This entry holds the ionisation energy, minimum direct gap and electron affinity of 9 single layers that contain sulfur, as calculated with LDA in Quantum ESPRESSO. The crystal structures had been relaxed with r2SCAN before these calculations.

| crystal | ionisation energy (eV) | minimum direct gap (eV) | electron affinity (eV) |
|---|---|---|---|
| NbS2I2 | 5.7 | 1.53 | 4.272 |
| NbS2Br2 | 5.9 | 1.59 | 4.279 |
| Sb2AsPS8 | 5.9 | 1.12 | 4.938 |
| NbS2Cl2 | 5.9 | 1.64 | 4.253 |
| Hf2Se3S | 5.9 | 0.70 | 5.242 |
| W2MoS6 | 6.1 | 1.64 | 4.409 |
| Pt2SnS6 | 6.3 | 1.74 | 4.928 |
| ZrSn3S8 | 6.8 | 1.06 | 6.194 |
| HfSn3S8 | 6.8 | 1.13 | 6.141 |

Pt2SnS6 has the largest minimum direct gap here, at 1.74 eV, and Hf2Se3S the smallest, at 0.70 eV. Crystals with a larger minimum direct gap tend to have a smaller electron affinity, though not in every case. For Pt2SnS6 and NbS2I2 the order is different: Pt2SnS6 has the larger minimum direct gap (1.74 eV versus 1.53 eV), while its electron affinity (4.928 eV) is larger than that of NbS2I2 (4.272 eV). Although Sb2AsPS8 and HfSn3S8 share nearly the same minimum direct gap (1.12 eV, 1.13 eV), they differ clearly in electron affinity (4.938 eV, 6.141 eV).